### A table of mean nearest-neighbour distance, density and formation energy for crystals of space group P4/mmm

In this example, GPAW 26.7.0 and r2SCAN+D3(BJ) were used to calculate the mean nearest-neighbour distance, density and formation energy for 7 crystals of space group P4/mmm, and the results are collected in the table below.

```
crystal     mean nearest-neighbour distance (Å)  density (g/cm³)  formation energy (eV/atom)
CuCl2                                      2.24              3.0                     -0.4413
CaAg2H2Cl2                                 2.32              3.8                     -0.4623
CsSnI2Br                                   3.25              4.3                     -1.3515
CsGeI2Br                                   3.10              4.6                     -1.2194
CsPbI2Br                                   3.31              4.8                     -1.4657
CaMg2BiN                                   2.43              5.5                     -0.8497
Au2BrCl                                    2.96             10.2                      0.1953
```

The largest mean nearest-neighbour distance belongs to CsPbI2Br, at 3.31 Å. At the other end sits CuCl2, whose mean nearest-neighbour distance of 2.24 Å is the smallest in the table. As a general pattern, the formation energy tends to be lower where the mean nearest-neighbour distance is larger. Some crystals may not follow it. Looking closely, Au2BrCl and CaAg2H2Cl2 do not fit the pattern. The mean nearest-neighbour distance is 2.96 Å for Au2BrCl and 2.32 Å for CaAg2H2Cl2, while the formation energy is 0.1953 eV/atom for Au2BrCl and -0.4623 eV/atom for CaAg2H2Cl2, so the formation energy of Au2BrCl is higher.